## Films with (110) faces compared by electron affinity and minimum direct gap

The electron affinity and minimum direct gap shown here were calculated for 14 films with (110) faces with VASP 6.6.1 at the r2SCAN level.

```
crystal,crystal structure,film,electron affinity (eV),minimum direct gap (eV)
TiSnS4(110),Imma,10.0 Å,5.35,1.151
MgSiAs2(110),I-42d,6.3 Å,4.65,0.606
Al7As5N2(110),–,"14 Å, N at the surface",4.44,0.308
InAs(110),zinc blende,12.9 Å,4.22,0.876
NbBiO4(110),Cmc2_1,7.6 Å,4.14,3.123
ZnSe(110),zinc blende,12.0 Å,3.70,2.253
SiC(110),zinc blende,"12.3 Å, H-capped",3.06,2.196
BaWO4(110),I4_1/amd,11.3 Å,2.68,4.680
HfO2(110),I4_1/amd,8.4 Å,2.17,4.450
ScN(110),zinc blende,5.1 Å,2.12,1.825
H4BrN(110),P-43m,14.0 Å,1.44,4.396
KCl(110),rock salt,8.8 Å,0.95,5.141
SrF2(110),fluorite,8.2 Å,0.53,6.358
RbNaF2(110),P4/mmm,10.6 Å,0.49,5.312
```

Crystals with larger electron affinities mostly have smaller minimum direct gaps. Compare NbBiO4(110) and ScN(110). With 4.14 eV, the electron affinity of NbBiO4(110) is larger than the 2.12 eV of ScN(110), yet its minimum direct gap, 3.123 eV, is larger than 1.825 eV. The tendency likewise fails for TiSnS4(110) and Al7As5N2(110). With 5.35 eV against 4.44 eV, TiSnS4(110) has the larger electron affinity, while its minimum direct gap (1.151 eV) is larger than that of Al7As5N2(110) (0.308 eV). The mean electron affinity is 4.44 eV among the 3 crystals that contain arsenic and 2.42 eV among the others.